Calculated electron affinity, ionisation energy and minimum direct gap of films that contain titanium

The table below lists the electron affinity, ionisation energy and minimum direct gap of 16 films that contain titanium, all calculated with r2SCAN in VASP 6.6.1. The atomic positions and cell shapes come from an earlier relaxation with PBEsol.

```
crystal         crystal structure                    film  electron affinity (eV)  ionisation energy (eV)  minimum direct gap (eV)
Ti3S2O4(001)                    –   7 Å, S at the surface                     5.8                   7.145                     1.32
TiO2(100)                P4_2/mnm                   6.9 Å                     5.7                   8.196                     2.51
TiSnS4(110)                  Imma                  12.5 Å                     5.5                   6.297                     0.83
TiSnO4(010)                  Cmmm                  13.3 Å                     5.4                   7.677                     2.32
Ti2SeO3(001)                    –  9 Å, Se at the surface                     5.0                   6.956                     2.13
TiMoN2O2(001)                C2/m                  12.6 Å                     5.0                   6.610                     1.90
TiTl2F6(11-20)              P-3m1                   8.8 Å                     4.1                   8.008                     3.91
TiGe2O6(001)                   C2                  17.3 Å                     4.0                   8.591                     4.59
TiSiO4(100)                Pmn2_1                   8.4 Å                     3.9                   6.519                     2.63
MgHfTiO5(001)                C2/m                  10.1 Å                     3.7                   5.913                     2.41
CaTiO3(001)                  Pnma                   8.0 Å                     3.7                   6.402                     2.71
Ti3O5(001)                   Cmcm                   5.0 Å                     3.7                   4.881                     1.27
HfTiO4(001)                  C2/m                  12.9 Å                     3.4                   7.018                     3.67
TiZnO3(0001)                  R-3                   4.6 Å                     3.0                   6.250                     3.57
TiAlN2(11-20)                P3m1                   6.3 Å                     2.9                   3.599                     0.73
KLaTiO4(100)               P4/nmm                   9.5 Å                     1.8                   4.678                     2.96
```

Of all the crystals in the table, Ti3S2O4(001) has the largest electron affinity, 5.8 eV, and KLaTiO4(100) the smallest, 1.8 eV. In most of the table, the electron affinity grows with the ionisation energy, so that a higher ionisation energy tends to come with a larger electron affinity. TiGe2O6(001) and TiSnS4(110) go against the tendency. Although the ionisation energy of TiGe2O6(001) is higher (8.591 eV versus 6.297 eV), its electron affinity is smaller than that of TiSnS4(110) (4.0 eV versus 5.5 eV). TiSnS4(110) and TiZnO3(0001) have nearly the same ionisation energy, 6.297 eV and 6.250 eV, but clearly different electron affinities: 5.5 eV and 3.0 eV.